## On the band gap and effective electron mass of crystals of space group Cm

Calculations with PBE in the unnamed code gave the band gap and effective electron mass listed here for 16 crystals of space group Cm. The mean atomic mass came from the formula, not from the calculations.

```
crystal       band gap (eV)  mean atomic mass (u)  electron mass (mₑ)
GaIn5P6                0.53                 69.14               0.045
Cd6Te3Se2S             0.42                103.94               0.058
Cd7HgSe2S6             0.62                 83.61               0.084
YGa2InN4               0.59                 49.90               0.102
Al2Ga3In3N8            0.77                 44.98               0.117
Mg2ZnCdTe4             1.34                 92.10               0.130
MgCd5S6                1.40                 64.89               0.154
AlGaIn2S6              1.15                 51.87               0.169
YAl3Ga2N6              2.30                 32.78               0.241
AlGa2InO6              2.15                 37.72               0.251
Sc2Al2GaInN6           2.31                 34.37               0.322
Sc2Sn2Te5              0.53                107.26               0.785
Zn4CdGeO6              0.79                 45.21               0.788
NaZr2HO5               2.88                 31.83               1.429
Y2TaAsO8               2.57                 46.81               1.463
Sc2SiGeO7              4.39                 27.51               2.386
```

On the whole, the band gap fell as the mean atomic mass rose, though not in every case. Mg2ZnCdTe4 and YGa2InN4 went against this. Mg2ZnCdTe4 had the higher mean atomic mass, 92.10 u against 49.90 u, but its band gap, 1.34 eV, was larger than the 0.59 eV of YGa2InN4. For band gap, the extremes were Sc2SiGeO7 at 4.39 eV and Cd6Te3Se2S at 0.42 eV.

Calculations of this kind do not tell whether every crystal here can be made. Some of them exist only on paper.